**Calculated band gaps for crystals that contain selenium**

Below you will find 9 crystals that contain selenium. Their band gaps were calculated with evGW@r2SCAN, and VASP 6.6.1 was the program used. These calculations start from structures that had already been relaxed with r2SCAN. The column with the mean atomic mass is worked out from the formula and is not an output of the calculations.

```json
[
  {"crystal": "MgCdSeS", "structure": "Pmm2", "mean atomic mass (u)": 61.94, "band gap (eV)": 3.418},
  {"crystal": "CdSe", "structure": "wurtzite", "mean atomic mass (u)": 95.69, "band gap (eV)": 1.581},
  {"crystal": "Cd3HgSe4", "structure": "Cm", "mean atomic mass (u)": 106.71, "band gap (eV)": 0.903},
  {"crystal": "HgCdSe2", "structure": "Cm", "mean atomic mass (u)": 117.74, "band gap (eV)": 0.418},
  {"crystal": "ZnBeSe2", "structure": "Pmn2_1", "mean atomic mass (u)": 58.08, "band gap (eV)": 3.642},
  {"crystal": "TlCu2BSe4", "structure": "I-4", "mean atomic mass (u)": 82.27, "band gap (eV)": 0.414},
  {"crystal": "Pb2SeS", "structure": "R-3m", "mean atomic mass (u)": 131.36, "band gap (eV)": 0.872},
  {"crystal": "AlCdAsSe", "structure": "R3m", "mean atomic mass (u)": 73.32, "band gap (eV)": 2.363},
  {"crystal": "CdHgSeS", "structure": "Pmm2", "mean atomic mass (u)": 106.01, "band gap (eV)": 0.640}
]
```

Next, compare mean atomic mass and band gap. In this table, a higher mean atomic mass usually goes along with a smaller band gap. Looking closely, Cd3HgSe4 and TlCu2BSe4 do not fit the pattern. The mean atomic mass is 106.71 u for Cd3HgSe4 and 82.27 u for TlCu2BSe4, while the band gap is 0.903 eV for Cd3HgSe4 and 0.414 eV for TlCu2BSe4, so the band gap of Cd3HgSe4 is larger. The largest band gap belongs to ZnBeSe2, at 3.642 eV. At the other end sits TlCu2BSe4, whose band gap of 0.414 eV is the smallest in the table.